The table lists density, elastic constant C33, minimum optical phonon frequency and shear modulus for 12 crystals of space group P4/mmm that contain oxygen. All values were calculated with PET-OMat-S in UPET 0.3.1.

```
crystal    density (g/cm³)  C33 (GPa)  min. optical phonon at Γ (cm⁻¹)  shear modulus (GPa)
CdCuO2                7.27        191                            -62.8                 31.1
HfVCu2O4              8.22        321                            -83.9                 39.9
Sr2MnPtO6             6.88        142                           -258.7                 55.2
Fe2SnPbO6             7.40        218                           -150.8                 55.6
KGdCr2O6              5.77        305                            -55.5                 61.2
Sr2NiOsO6             6.82        234                           -117.9                 62.1
La2TiGaO6             6.67        288                            -25.9                 73.4
PrAlSO2               5.46        255                           -204.4                 75.4
Sr2MnFeO6             5.37        223                            107.2                 85.8
Sr2TiCrO6             5.15        238                             73.4                 92.4
K2TiMoO6              4.26        245                           -321.2                104.8
ReWO6                 6.90        598                             56.5                134.7
```

At the top of the range in density stands HfVCu2O4 with 8.22 g/cm³. At the bottom stands K2TiMoO6 with 4.26 g/cm³. Crystals with a higher shear modulus mostly have a lower density.

ReWO6 and KGdCr2O6 go against this: ReWO6 has the higher shear modulus of the two (134.7 GPa against 61.2 GPa), yet its density is higher, 6.90 g/cm³ against 5.77 g/cm³. The mean density is 5.36 g/cm³ among the 3 crystals that contain titanium and 6.68 g/cm³ among the others. Phonon frequencies are listed below, with imaginary frequencies shown as negative values. A structure with any of these is not stable in the form given. Whether each of these crystals can be made is not settled by such calculations, and some of them exist only on paper.